The following 8 crystals of space group P3m1 were calculated with LDA. The program was SIESTA. The table shows their formation energy, degree of spin polarisation near the Fermi level and mean nearest-neighbour distance. Such calculations do not settle whether these crystals can all be made. Some have only been described on paper.

```
crystal   formation energy (eV/atom)  degree of spin polarisation (%)  mean nearest-neighbour distance (Å)
VMoSeS3                       −1.071                             15.9                                 2.38
Co5Ni2Cu                       0.021                             58.2                                 2.40
Al2Co5Cu                      −0.080                             27.2                                 2.41
CoNiPd2                        0.090                             68.8                                 2.47
CoNiPt2                        0.051                             64.4                                 2.48
VSnSeS3                       −0.717                             63.6                                 2.49
VMoTeSe3                      −0.580                             26.2                                 2.54
YMoSe3                        −0.757                              1.9                                 2.54
```

Of all entries, CoNiPd2 has the highest degree of spin polarisation near the Fermi level (68.8 %). At the other end stands YMoSe3, with 1.9 %. A trend is visible. Crystals with a higher degree of spin polarisation near the Fermi level mostly show a higher formation energy. VSnSeS3 is an exception. Its degree of spin polarisation near the Fermi level is higher than that of Al2Co5Cu (63.6 % against 27.2 %). Yet its formation energy, −0.717 eV/atom, is lower than that of Al2Co5Cu, −0.080 eV/atom. The crystals CoNiPt2 and VSnSeS3 have almost equal degree of spin polarisation near the Fermi level (64.4 % and 63.6 %). Yet their formation energy is clearly different (0.051 eV/atom and −0.717 eV/atom).